## Computed mean nearest-neighbour distance, density of states near the Fermi level and density for a set of crystals that contain copper

Listed below are 16 crystals that contain copper with their mean nearest-neighbour distance, density of states near the Fermi level and density, calculated in GPAW at the PBE level. The mean atomic mass requires no calculation. It is fixed by the formula.

| crystal | mean nearest-neighbour distance (Å) | mean atomic mass (u) | DOS within 0.2 eV of the Fermi level (states/eV per atom) | density (g/cm³) |
|---|---|---|---|---|
| AlCoCuRu (F-43m) | 2.541 | 63 | 1.19 | 8.233 |
| CoCuRePb (F-43m) | 2.710 | 129 | 0.69 | 13.980 |
| Cu2GeO4 (I-42m) | 1.853 | 38 | 0.48 | 5.052 |
| ScCu3 (I4/mmm) | 2.708 | 59 | 0.47 | 6.779 |
| GaNiCuAg (F-43m) | 2.617 | 75 | 0.44 | 9.024 |
| GaCuSe2 (P4/mmm) | 2.635 | 73 | 0.43 | 6.415 |
| Al2CuRh (Heusler) | 2.604 | 55 | 0.36 | 6.730 |
| NiCu2AuSn4 (P3m1) | 2.625 | 107 | 0.34 | 9.014 |
| AlCu3 (Pmmn) | 2.600 | 54 | 0.32 | 7.164 |
| MgCu3S4 (P4mm) | 2.353 | 43 | 0.31 | 3.711 |
| AlCu3 (Cu3Au type) | 2.615 | 54 | 0.30 | 7.144 |
| Cu3Si (Cu3Au type) | 2.584 | 55 | 0.30 | 7.443 |
| Al5Cu3 (Pm) | 2.633 | 41 | 0.30 | 4.665 |
| CuAg2Sn (Pmm2) | 2.877 | 99 | 0.28 | 9.236 |
| Li2CuGe (F-43m) | 2.595 | 38 | 0.27 | 4.631 |
| Cs2AlCuI6 (P4/mmm) | 3.060 | 112 | 0.14 | 4.721 |

In most cases, a higher density goes with a higher mean atomic mass. Compared with Cs2AlCuI6, Cu3Si has a higher density (7.443 g/cm³ against 4.721 g/cm³) but a mean atomic mass that is lower (55 u against 112 u). This pair runs against the tendency. Cs2AlCuI6 has the heavier atoms, yet it is less dense than Cu3Si. Its atoms take up more room, 39.315 Å³ per atom against 12.199 Å³. Since density is mean atomic mass divided by volume per atom, this accounts for the difference. In the table, the density of CoCuRePb (13.980 g/cm³) is the highest, and that of MgCu3S4 (3.711 g/cm³) the lowest.